**Young's modulus and density of crystals of two elements**

The following table gathers 17 crystals of two elements. For each of them, the Young's modulus and density were obtained by calculation with SevenNet-l3i5+D3(BJ) in SevenNet.

| crystal | structure | Young's modulus (GPa) | density (g/cm³) |
|---|---|---|---|
| HgF | I4/mmm | 20.50 | 9.7 |
| HfO2 | rutile | 253.18 | 9.3 |
| HgS | P6_3mc | 31.59 | 7.4 |
| HgCl | I4/mmm | 19.75 | 7.0 |
| ZnO | rock salt | 176.56 | 6.8 |
| InN | zinc blende | 122.24 | 6.7 |
| Sb2Te3 | Pnma | 28.95 | 6.6 |
| HfS2 | P6_3mc | 63.36 | 6.1 |
| Sn3N4 | P6_3/m | 93.36 | 5.7 |
| CdSe | zinc blende | 34.12 | 5.5 |
| InAs | wurtzite | 55.35 | 5.5 |
| InAs | zinc blende | 54.06 | 5.5 |
| BeSe | zinc blende | 106.95 | 4.4 |
| Se3Cl2 | P2_1/c | 16.42 | 4.1 |
| SrS | rock salt | 72.32 | 3.7 |
| SiC | wurtzite | 311.08 | 3.2 |
| HO | P4_12_12 | 29.83 | 1.8 |

In this set of crystals, knowing the Young's modulus tells us little about the density. The two show no clear connection. Of all the crystals in the table, SiC has the highest Young's modulus, 311.08 GPa, and Se3Cl2 the lowest, 16.42 GPa. Taking the 3 crystals that contain oxygen on their own, we find a mean Young's modulus of 153.19 GPa. For the remaining crystals the mean is 73.58 GPa.